### Minimum direct gap and ionisation energy of films with (110) faces

Each row of the table is one of 8 films with (110) faces, and the columns give the minimum direct gap and ionisation energy. These numbers were not measured but calculated, with HSEsol in VASP 6.6.1. Before these calculations, the crystal structures had been relaxed with PBEsol.

```
crystal        crystal structure    film  minimum direct gap (eV)  ionisation energy (eV)
K4NiPtH4(110)             P4/mmm   8.5 Å                      1.2                    2.95
ZnSe(110)            zinc blende  17.9 Å                      2.6                    6.36
TlCuSe2(110)               I-42d   4.1 Å                      0.9                    5.43
InP(110)             zinc blende   8.3 Å                      2.0                    5.69
LaTaO4(110)                 C2/m   7.7 Å                      5.7                    7.26
PbSe(110)              rock salt   8.6 Å                      1.6                    5.12
NaCl(110)              rock salt   4.0 Å                      5.8                    7.49
CsKSe(110)          half-Heusler  14.2 Å                      2.5                    3.95
```

Of all the crystals in the table, NaCl(110) has the highest ionisation energy, at 7.49 eV, and K4NiPtH4(110) has the lowest ionisation energy, at 2.95 eV. As a rule, crystals with a higher ionisation energy also have a larger minimum direct gap, though the rule does not hold in every case. We can see an exception when we compare TlCuSe2(110) with CsKSe(110). TlCuSe2(110) has the higher ionisation energy (5.43 eV against 3.95 eV), and yet its minimum direct gap of 0.9 eV is smaller than the 2.5 eV of CsKSe(110).